The following table contains calculated values: the maximum gap near the Fermi level and maximum atomic spin moment of 9 point defects in crystals that contain silicon, obtained with SCAN in VASP. All structures were first relaxed with PBE, and the calculations were then performed on them.

```json
[
  {"crystal": "SiO2", "crystal structure": "P3_121", "defect": "16.7% Al", "max. gap near the Fermi level (eV)": 5.4, "max. spin moment of an atom (μB)": 0.211},
  {"crystal": "Mg2SiSnN4", "crystal structure": "C2", "defect": "Bi-doped, cell of 32 atoms", "max. gap near the Fermi level (eV)": 1.2, "max. spin moment of an atom (μB)": 0.241},
  {"crystal": "SiC", "crystal structure": "wurtzite", "defect": "Si vacancy, cell of 35 atoms", "max. gap near the Fermi level (eV)": 1.2, "max. spin moment of an atom (μB)": 0.365},
  {"crystal": "MgSiN2", "crystal structure": "P3m1", "defect": "C-doped, cell of 36 atoms", "max. gap near the Fermi level (eV)": 0.5, "max. spin moment of an atom (μB)": 0.365},
  {"crystal": "Si3N4", "crystal structure": "P6_3/m", "defect": "C-doped, cell of 28 atoms", "max. gap near the Fermi level (eV)": 2.5, "max. spin moment of an atom (μB)": 0.394},
  {"crystal": "Mg4SiSnO8", "crystal structure": "P2/m", "defect": "Mg vacancy (5-fold site), cell of 27 atoms", "max. gap near the Fermi level (eV)": 3.1, "max. spin moment of an atom (μB)": 0.461},
  {"crystal": "Si2GeN4", "crystal structure": "Cc", "defect": "Si vacancy (site 1 of 2), cell of 27 atoms", "max. gap near the Fermi level (eV)": 2.1, "max. spin moment of an atom (μB)": 0.541},
  {"crystal": "Si3Ge3N8", "crystal structure": "Pm", "defect": "Si vacancy (site 2 of 3), cell of 27 atoms", "max. gap near the Fermi level (eV)": 1.6, "max. spin moment of an atom (μB)": 0.715},
  {"crystal": "SnSiO4", "crystal structure": "C222_1", "defect": "Si vacancy, cell of 23 atoms", "max. gap near the Fermi level (eV)": 1.6, "max. spin moment of an atom (μB)": 0.935}
]
```

The maximum atomic spin moment ranges from 0.211 μB for SiO2 with 16.7% Al to 0.935 μB for the Si vacancy in SnSiO4. Sorting the crystals by maximum atomic spin moment gives no recognizable order in the maximum gap near the Fermi level.